**Distance to the site's neighbours, change in volume per atom and substitution energy for a set of sulfur-doped crystals**

Listed below are 8 sulfur-doped crystals, each with its distance to the site's neighbours, change in volume per atom and substitution energy, all calculated with PET-OMAD-S as implemented in UPET.

| crystal | crystal structure | defect | mean distance to neighbours (Å) | change in volume (%) | substitution energy (eV) |
|---|---|---|---|---|---|
| Pd3P | Pnma | S-doped, cell of 32 atoms | 2.43 | 0.37 | 1.2 |
| SiSn | Pmma | S-doped, cell of 32 atoms | 2.72 | -2.24 | -0.7 |
| Al2CuAgTe4 | I-4 | S-doped, cell of 32 atoms | 2.36 | -2.39 | -0.7 |
| Ca2AsCl | P3m1 | S-doped, cell of 36 atoms | 2.75 | -0.27 | 1.2 |
| Ga2SbAs | R3m | S-doped, cell of 28 atoms | 2.52 | -0.03 | -0.2 |
| SiGe | P3m1 | S-doped, cell of 24 atoms | 2.50 | 0.52 | 1.0 |
| PdSbSe | P2_13 | S-doped, cell of 24 atoms | 2.55 | -0.84 | 0.0 |
| Hg4Te3Se | P-43m | S-doped, cell of 32 atoms | 2.58 | -0.77 | 0.1 |

Within this set, the largest change in volume per atom belongs to S-doped SiGe (0.52 %), while the smallest change in volume per atom is found for S-doped Al2CuAgTe4 (-2.39 %). The table shows a broad tendency for the change in volume per atom to follow the substitution energy: where the substitution energy is higher, the change in volume per atom is usually larger too. S-doped Hg4Te3Se departs from this trend. Its substitution energy is higher than that of S-doped Ga2SbAs (0.1 eV against -0.2 eV), yet its change in volume per atom is smaller (-0.77 % against -0.03 %). The defects considered are neutral, and their energies refer to atoms exchanged with the pure elements.